What follows is a table of minimum direct gap, ionisation energy and electron affinity for 11 films that contain nitrogen, computed with SCAN in VASP 6.6.1. The structures were not relaxed with the same method. That step had been done with PBE beforehand.

| crystal | crystal structure | film | minimum direct gap (eV) | ionisation energy (eV) | electron affinity (eV) |
|---|---|---|---|---|---|
| YN(110) | rock salt | 6.9 Å | 1.210 | 2.95 | 1.74 |
| Sc3InN4(010) | P2_1/m | 8.1 Å | 0.928 | 3.92 | 3.00 |
| ScGaN2(11-20) | P3m1 | 6.8 Å | 2.289 | 4.62 | 2.39 |
| GeSnN2(010) | Ima2 | 11.7 Å | 1.287 | 4.63 | 3.84 |
| Al2PN(11-20) | P3m1 | 8.7 Å | 1.496 | 5.29 | 3.80 |
| AlGaPN(11-20) | P3m1 | 7.0 Å | 1.810 | 5.47 | 3.66 |
| MgSiN2(010) | Pna2_1 | 16.2 Å | 3.663 | 5.73 | 2.27 |
| AlN(110) | zinc blende | 6.2 Å | 3.112 | 5.97 | 3.10 |
| Si3N4(0001) | P6_3/m | 4.4 Å | 1.555 | 6.07 | 4.62 |
| BN(11-20) | wurtzite | 10.2 Å | 4.843 | 6.98 | 2.44 |
| TaNO(001) | P2_1/c | 10.3 Å | 2.119 | 7.22 | 5.10 |

As a rough guide, the crystals whose minimum direct gap is larger are mostly also the ones whose ionisation energy is higher. The tendency does not hold for ScGaN2(11-20) and Si3N4(0001). Although ScGaN2(11-20) has a larger minimum direct gap (2.289 eV against 1.555 eV), its ionisation energy (4.62 eV) is lower than that of Si3N4(0001) (6.07 eV). MgSiN2(010) and TaNO(001) go against the trend as well. The minimum direct gap of MgSiN2(010) is larger (3.663 eV compared with 2.119 eV), but its ionisation energy (5.73 eV) is lower than that of TaNO(001) (7.22 eV). BN(11-20) has the largest minimum direct gap in the table, at 4.843 eV. The smallest minimum direct gap belongs to Sc3InN4(010), at 0.928 eV.